# The defect formation energy, maximum shift of a host atom and outward shift of the neighbours of point defects in crystals that contain selenium

Calculations with MACE-MPA-0+D3(BJ), performed in MACE, provide the defect formation energy, maximum shift of a host atom and outward shift of the neighbours of 14 point defects in crystals that contain selenium, which are shown in the table.

```json
[
  {"crystal": "Cs2Se", "crystal structure": "Pnma", "defect": "Cs vacancy (3-fold site), cell of 23 atoms", "defect formation energy (eV)": 1.13, "max. shift of a host atom (Å)": 0.465, "mean outward shift of neighbours (Å)": 0.32},
  {"crystal": "ZnCd3Te2Se2", "crystal structure": "Cmm2", "defect": "Te-on-Zn antisite, cell of 32 atoms", "defect formation energy (eV)": 2.04, "max. shift of a host atom (Å)": 0.685, "mean outward shift of neighbours (Å)": 0.24},
  {"crystal": "GaInSe2", "crystal structure": "P3m1", "defect": "Se vacancy (site 1 of 6), cell of 35 atoms", "defect formation energy (eV)": 2.90, "max. shift of a host atom (Å)": 0.201, "mean outward shift of neighbours (Å)": 0.17},
  {"crystal": "HfSeS", "crystal structure": "P3m1", "defect": "Se vacancy (site 2 of 3), cell of 35 atoms", "defect formation energy (eV)": 3.25, "max. shift of a host atom (Å)": 0.138, "mean outward shift of neighbours (Å)": 0.13},
  {"crystal": "Mo2TeSe3", "crystal structure": "Pmn2_1", "defect": "Se-on-Mo antisite (next to 6 Se), cell of 24 atoms", "defect formation energy (eV)": 3.58, "max. shift of a host atom (Å)": 0.497, "mean outward shift of neighbours (Å)": 0.13},
  {"crystal": "Zn3Cd3TeSe3S2", "crystal structure": "P31m", "defect": "Te-on-Se antisite, cell of 36 atoms", "defect formation energy (eV)": 0.50, "max. shift of a host atom (Å)": 0.161, "mean outward shift of neighbours (Å)": 0.13},
  {"crystal": "BiSe", "crystal structure": "P-3m1", "defect": "Se-on-Bi antisite (site 3 of 3), cell of 36 atoms", "defect formation energy (eV)": 2.39, "max. shift of a host atom (Å)": 0.117, "mean outward shift of neighbours (Å)": 0.07},
  {"crystal": "Sn2Se3S", "crystal structure": "P3m1", "defect": "Se vacancy (site 3 of 3), cell of 23 atoms", "defect formation energy (eV)": 1.42, "max. shift of a host atom (Å)": 0.558, "mean outward shift of neighbours (Å)": 0.06},
  {"crystal": "Zn2HgTe2Se", "crystal structure": "P3m1", "defect": "Te-on-Hg antisite, cell of 24 atoms", "defect formation energy (eV)": 1.44, "max. shift of a host atom (Å)": 0.898, "mean outward shift of neighbours (Å)": 0.04},
  {"crystal": "SnSeS", "crystal structure": "P3m1", "defect": "S vacancy (site 2 of 2), cell of 23 atoms", "defect formation energy (eV)": 1.76, "max. shift of a host atom (Å)": 0.692, "mean outward shift of neighbours (Å)": 0.01},
  {"crystal": "In4Se3S", "crystal structure": "P3m1", "defect": "In-on-S antisite, cell of 32 atoms", "defect formation energy (eV)": 2.26, "max. shift of a host atom (Å)": 0.109, "mean outward shift of neighbours (Å)": -0.05},
  {"crystal": "Bi2Sb2Te3Se3", "crystal structure": "–", "defect": "Se vacancy (next to 3 Bi and 3 Sb), sheet, cell of 19 atoms", "defect formation energy (eV)": 1.93, "max. shift of a host atom (Å)": 0.201, "mean outward shift of neighbours (Å)": -0.08},
  {"crystal": "Sb2TeSe", "crystal structure": "P3m1", "defect": "Se vacancy (site 3 of 3), cell of 35 atoms", "defect formation energy (eV)": 1.81, "max. shift of a host atom (Å)": 0.358, "mean outward shift of neighbours (Å)": -0.26},
  {"crystal": "Cd2TeSe", "crystal structure": "R3m", "defect": "Cd vacancy (next to 1 Se and 3 Te), cell of 31 atoms", "defect formation energy (eV)": 1.48, "max. shift of a host atom (Å)": 0.344, "mean outward shift of neighbours (Å)": -0.32}
]
```

The outward shift of the neighbours ranges from -0.32 Å for the Cd vacancy in Cd2TeSe to 0.32 Å for the Cs vacancy in Cs2Se. Sorting the crystals by defect formation energy reveals no consistent pattern in their outward shift of the neighbours.